Crystals that contain indium: calculated shear modulus, formation energy, mean nearest-neighbour distance and bulk modulus

The shear modulus, formation energy, mean nearest-neighbour distance and bulk modulus of 8 crystals that contain indium were obtained from PET-MAD-S 1.6 calculations performed with UPET 0.3.1 and are collected in the table.

| crystal | structure | shear modulus (GPa) | formation energy (eV/atom) | mean nearest-neighbour distance (Å) | bulk modulus (GPa) |
|---|---|---|---|---|---|
| ScInN2 | I-42d | 48.70 | -0.98 | 2.12 | 134.93 |
| InAlN2 | R-3m | 133.29 | -0.57 | 2.14 | 224.88 |
| In4SeS3 | Pm-3m | 23.73 | -0.57 | 2.85 | 55.97 |
| AlGa2In2As5 | P1 | 34.01 | -0.44 | 2.49 | 60.63 |
| MgIn2SnAs4 | P1 | 22.94 | -0.39 | 2.61 | 52.31 |
| Al3GaIn4Sb4As4 | R3m | 25.75 | -0.34 | 2.55 | 52.05 |
| AlGa2In2BAs6 | Cm | 39.95 | -0.28 | 2.36 | 67.36 |
| Al3In3Sb5As | P3m1 | 24.17 | -0.25 | 2.69 | 48.62 |

A higher formation energy is, in most cases, accompanied by a lower bulk modulus. A departure from this tendency is seen for AlGa2In2BAs6 and In4SeS3. Although the formation energy of AlGa2In2BAs6 (-0.28 eV/atom) is higher than that of In4SeS3 (-0.57 eV/atom), its bulk modulus is higher, at 67.36 GPa against 55.97 GPa. Of all entries, Al3In3Sb5As has the highest formation energy and ScInN2 the lowest, with -0.25 eV/atom and -0.98 eV/atom respectively.